In this section I turn to 8 crystals of space group Pm. Their volumes per atom, as listed below, come from calculations with AM05 that I carried out in VASP 6.6.1. Unlike the other columns, the mean atomic mass requires no calculation of the kind described here, since it is fixed by the formula. These results do not tell us which of the crystals can be made in practice. Several of them exist only as calculated structures.

| crystal | volume per atom (Å³) | mean atomic mass (u) |
|---|---|---|
| CdHg5Te6 | 35.018 | 156.75 |
| Hg4TeSe2S | 29.790 | 140.00 |
| Cd4TeSe2S | 29.093 | 95.91 |
| CdHg5S6 | 25.649 | 108.98 |
| Al10Sb5As2P3 | 25.185 | 56.07 |
| Al10Sb3As2P5 | 23.437 | 46.99 |
| Zn4TeSe2S | 23.098 | 72.39 |
| Al5SbAsP3 | 22.587 | 42.45 |

Of the crystals in the table, CdHg5Te6 has the largest volume per atom, 35.018 Å³, and Al5SbAsP3 the smallest, 22.587 Å³. On the whole, crystals with a larger volume per atom also have a higher mean atomic mass, although the rule is not without exceptions. A counterexample: Cd4TeSe2S (volume per atom 29.093 Å³, mean atomic mass 95.91 u) and CdHg5S6 (volume per atom 25.649 Å³, mean atomic mass 108.98 u). The volume per atom of Cd4TeSe2S is larger, yet its mean atomic mass is lower.